Density and lattice parameter a of crystals of the CsCl type from calculation

In a series of VASP 6.6.1 calculations with PBE0, the density and lattice parameter a were determined for 7 crystals of the CsCl type, and the table summarizes the outcome.

| crystal | density (g/cm³) | a (Å) |
|---|---|---|
| BAs | 6.01 | 2.873 |
| MnSi | 6.57 | 2.758 |
| MoSe | 9.74 | 3.101 |
| AlRu | 8.07 | 2.976 |
| SnO | 7.56 | 3.094 |
| HfGe | 11.11 | 3.348 |
| ZnO | 7.26 | 2.650 |

The density of HfGe, 11.11 g/cm³, is the highest in the set, whereas that of BAs, 6.01 g/cm³, is the lowest. A general tendency emerges from the data, in that a larger lattice parameter a is usually found in crystals with a higher density. Not all crystals follow the trend, as ZnO and BAs show. The density is higher for ZnO (7.26 g/cm³ versus 6.01 g/cm³), but the lattice parameter a of ZnO, 2.650 Å, is smaller than that of BAs, 2.873 Å.